## Mean nearest-neighbour distance, work function and surface energy in a set of films with (11-20) faces that contain silicon

For 7 films with (11-20) faces that contain silicon, the table gives the mean nearest-neighbour distance, work function and surface energy. These values come from calculations with PBEsol, carried out in Quantum ESPRESSO.

```
crystal            crystal structure   film  mean nearest-neighbour distance (Å)  work function (eV)  surface energy (J/m²)
Ba2SrSi6(11-20)                P-3m1  4.0 Å                               2.6765                 3.6                   0.75
CdSiAs2(11-20)                   R3m  6.1 Å                               2.4108                 5.1                   0.35
CoNiSi2Ge2(11-20)                R3m  7.8 Å                               2.3409                 4.9                   1.40
CoNiIrSi6(11-20)                P3m1  5.8 Å                               2.2959                 4.9                   1.68
V2SiC(11-20)                    R-3m  4.3 Å                               2.0564                 4.0                   2.61
SiGePbC(11-20)                   R3m  7.6 Å                               2.0464                 4.3                   0.91
NbSiC2(11-20)                    R3m  9.6 Å                               1.9070                 4.0                   1.92
```

The mean nearest-neighbour distance and the surface energy tend to run against each other. Where the mean nearest-neighbour distance is larger, the surface energy is mostly lower. The tendency does not always hold. For CoNiIrSi6(11-20) the mean nearest-neighbour distance is 2.2959 Å, for SiGePbC(11-20) it is 2.0464 Å. The surface energy of CoNiIrSi6(11-20) is 1.68 J/m², which is higher than the 0.91 J/m² of SiGePbC(11-20). With mean nearest-neighbour distances of 2.0564 Å and 2.0464 Å, V2SiC(11-20) and SiGePbC(11-20) are nearly level, whereas their surface energies of 2.61 J/m² and 0.91 J/m² are not. Of all the crystals listed, Ba2SrSi6(11-20) has the largest mean nearest-neighbour distance (2.6765 Å) and NbSiC2(11-20) the smallest (1.9070 Å).